Films that contain germanium: calculated ionisation energy, minimum direct gap and electron affinity

Calculated ionisation energy, minimum direct gap and electron affinity are given below for 15 films that contain germanium. All values were obtained with LDA using CP2K 2026.2. Structural relaxation was carried out separately, with PBEsol, before these values were calculated.

```
crystal             crystal structure                    film  ionisation energy (eV)  minimum direct gap (eV)  electron affinity (eV)
NaTlGeF6(110)                   F-43m                   8.8 Å                    7.93                    5.203                   2.823
SiGe2Sn(11-20)                   P3m1         4.1 Å, H-capped                    5.29                    2.911                   2.788
ZrGeTe4(110)                   Cmc2_1                   3.8 Å                    5.15                    1.117                   4.119
Si4GeC(11-20)                    P3m1                   3.6 Å                    5.05                    0.771                   4.473
Si2GeC(11-20)                    P3m1                   3.4 Å                    4.98                    0.631                   4.377
Ge3TeSeS(010)                      Cm                   7.9 Å                    4.97                    0.914                   4.207
GeSn3C2(11-20)                   P3m1                   3.7 Å                    4.94                    0.665                   4.378
Si2Ge5C(11-20)                   P3m1                   7.5 Å                    4.88                    0.627                   4.463
Ge3SnTe2Se2(010)                   Cm                  10.3 Å                    4.82                    0.647                   4.285
Si2GeSn(11-20)                   P3m1         8.1 Å, H-capped                    4.70                    1.937                   3.327
SiGeSn2(11-20)                    R3m         6.4 Å, H-capped                    4.62                    1.437                   3.439
SiGe2C(11-20)                    P3m1                   7.0 Å                    4.53                    0.430                   4.298
Si3Ge2Sn(11-20)                  P3m1         8.1 Å, H-capped                    4.48                    1.214                   3.266
Hg5Ge3Pb2S5(11-20)                  –  9 Å, Pb at the surface                    4.42                    0.867                   3.903
SiGe3(11-20)                     P3m1        11.9 Å, H-capped                    4.15                    1.100                   3.228
```

Si4GeC(11-20) has the largest electron affinity in the table, at 4.473 eV, while SiGe2Sn(11-20) has the smallest, at 2.788 eV. As a rule, though not always, a larger electron affinity comes with a smaller minimum direct gap. The tendency does not hold for Si4GeC(11-20) and SiGe2C(11-20). Although Si4GeC(11-20) has a larger electron affinity (4.473 eV, against 4.298 eV for SiGe2C(11-20)), its minimum direct gap of 0.771 eV is larger than the 0.430 eV of SiGe2C(11-20). Splitting the table, the 5 crystals that contain carbon give a mean electron affinity of 4.398 eV, while the others give 3.538 eV. Although the electron affinity is nearly equal for NaTlGeF6(110) and SiGe2Sn(11-20) (2.823 eV against 2.788 eV), their minimum direct gap differs markedly: 5.203 eV against 2.911 eV.